### Calculated formation energy and entropy at 298 K: crystals that contain vanadium

The table below collects the formation energy and entropy at 298 K for 13 crystals that contain vanadium, computed with PBEsol in VASP.

<table>
<tr><th>crystal</th><th>structure</th><th>formation energy (eV/atom)</th><th>entropy at 298 K (J/(K·mol of atoms))</th></tr>
<tr><td>VGaO4</td><td>Cmcm</td><td>−2.20</td><td>17.2</td></tr>
<tr><td>Hf2VB6</td><td>R-3m</td><td>−0.93</td><td>13.2</td></tr>
<tr><td>HfV2B6</td><td>R-3m</td><td>−0.82</td><td>12.2</td></tr>
<tr><td>VSi2</td><td>P6_222</td><td>−0.59</td><td>18.6</td></tr>
<tr><td>VPt</td><td>P4/mmm</td><td>−0.58</td><td>31.8</td></tr>
<tr><td>VMo</td><td>Cmmm</td><td>−0.10</td><td>26.4</td></tr>
<tr><td>VW3</td><td>Fm-3m</td><td>−0.09</td><td>29.7</td></tr>
<tr><td>VCr</td><td>CsCl type</td><td>−0.09</td><td>23.4</td></tr>
<tr><td>V3Mo</td><td>Fm-3m</td><td>−0.07</td><td>27.9</td></tr>
<tr><td>V3Cr</td><td>Fm-3m</td><td>−0.04</td><td>26.6</td></tr>
<tr><td>ZrV2</td><td>cubic Laves</td><td>0.04</td><td>35.7</td></tr>
<tr><td>TaV3</td><td>Fm-3m</td><td>0.05</td><td>33.0</td></tr>
<tr><td>Nb3V</td><td>Fm-3m</td><td>0.05</td><td>34.4</td></tr>
</table>

Nothing in the table has an entropy at 298 K above that of ZrV2, 35.7 J/(K·mol of atoms), or below that of HfV2B6, 12.2 J/(K·mol of atoms). There's a trend here: go to a higher formation energy and the entropy at 298 K tends to be higher too. One exception is V3Cr against VPt: V3Cr has the higher formation energy (−0.04 eV/atom against −0.58 eV/atom), yet its entropy at 298 K is lower, 26.6 J/(K·mol of atoms) against 31.8 J/(K·mol of atoms). A pair worth pointing out is VSi2 and VPt, whose formation energy is nearly equal at −0.59 eV/atom and −0.58 eV/atom while their entropy at 298 K clearly isn't, at 18.6 J/(K·mol of atoms) and 31.8 J/(K·mol of atoms).